Point defects in crystals that contain strontium: calculated density of states near the Fermi level and defect formation energy

We begin with a table of 11 point defects in crystals that contain strontium. It shows the density of states near the Fermi level and defect formation energy of each crystal, calculated in GPAW 26.7.0 with PBEsol.

```
crystal,crystal structure,defect,DOS within 0.4 eV of the Fermi level (states/eV per atom),defect formation energy (eV)
SrTiSi2,Pmc2_1,"Sr vacancy, cell of 31 atoms",0.81,2.3
SrSnP,P4/nmm,"Sn interstitial, cell of 25 atoms",0.24,1.5
SrAu5,P6/mmm,"Au vacancy (8-fold site), cell of 35 atoms",0.35,0.8
BaSrNb2O6,P4/mmm,"O vacancy (site 2 of 2), cell of 29 atoms",0.31,6.4
SrZn2Sb2,P-3m1,"Sr-on-Zn antisite, cell of 30 atoms",0.06,-0.2
CsSrGa4H4,P2/m,"H vacancy (site 2 of 2), cell of 39 atoms",0.18,0.6
SrAl2Si2,P-3m1,"Sr interstitial, cell of 31 atoms",0.20,1.8
SrCd2SbP,P3m1,"Sb-on-Cd antisite (4-fold site), cell of 30 atoms",0.14,1.8
Ba3Sr,P6_3/mmc,"N interstitial, cell of 25 atoms",1.59,-1.1
SrFe2As2,I4/mmm,"Sr vacancy, cell of 24 atoms",0.89,3.0
SrPd2Ge2,I4/mmm,"Sr interstitial, cell of 26 atoms",0.42,3.4
```

Knowing the defect formation energy of a crystal in this table does not allow a reliable guess at its density of states near the Fermi level. Among these crystals, the defect formation energy is highest for the O vacancy in BaSrNb2O6 and lowest for the N interstitial in Ba3Sr, with values of 6.4 eV and -1.1 eV respectively.

The defects considered here are neutral, and their energies refer to atoms exchanged with the pure elements.